# Data on films that contain palladium: density of states near the Fermi level and work function

Each of the 16 films that contain palladium below appears with its density of states near the Fermi level and work function, computed with PW91 in VASP 6.6.1. With PBEsol, the crystal structures had been relaxed prior to the calculations reported here.

| crystal | crystal structure | film | DOS within 0.2 eV of the Fermi level (states/eV per atom) | work function (eV) |
|---|---|---|---|---|
| Li4NiPdAs4(100) | C2/m | 18.9 Å | 0.2 | 3.4 |
| Ni2Pd3PtSi3(010) | Amm2 | 21.1 Å | 0.3 | 4.7 |
| PdPtGe2(010) | Pmn2_1 | 11.4 Å | 0.3 | 4.6 |
| Pd3P(010) | Pnma | 11.1 Å | 0.3 | 4.5 |
| Ni2PdSi3(001) | – | 8 Å, Pd at the surface | 0.4 | 4.6 |
| PdPtSiGe(100) | Pmn2_1 | 5.3 Å | 0.5 | 4.7 |
| PdSe2(100) | Pa-3 | 12.6 Å | 0.5 | 4.9 |
| Li2InPd(110) | F-43m | 8.9 Å | 0.5 | 4.0 |
| TiPdSi2(100) | Pmn2_1 | 5.9 Å | 0.7 | 4.6 |
| Co2Pd(0001) | – | 12 Å, Pd at the surface | 0.9 | 5.1 |
| InNi3Pd(100) | – | 7 Å, In at the surface | 1.4 | 4.4 |
| Pd3Ir(010) | P2_1/m | 3.9 Å | 1.6 | 5.2 |
| NiPd(10-10) | R-3m | 6.1 Å | 1.6 | 5.0 |
| Ni3AuPd(100) | – | 7 Å, Au at the surface | 1.7 | 5.1 |
| Ni3Pd2(100) | – | 7 Å, Pd at the surface | 1.7 | 5.0 |
| Ni3PdPt(100) | – | 7 Å, Pt at the surface | 1.7 | 5.3 |

Where the work function is larger, the density of states near the Fermi level is in most cases higher too. One case against the tendency: Ni2Pd3PtSi3(010), with a larger work function than InNi3Pd(100) (4.7 eV against 4.4 eV), has a density of states near the Fermi level of 0.3 states/eV per atom, which is lower than the 1.4 states/eV per atom of InNi3Pd(100). Among these crystals, the largest work function belongs to Ni3PdPt(100), at 5.3 eV, and the smallest to Li4NiPdAs4(100), at 3.4 eV.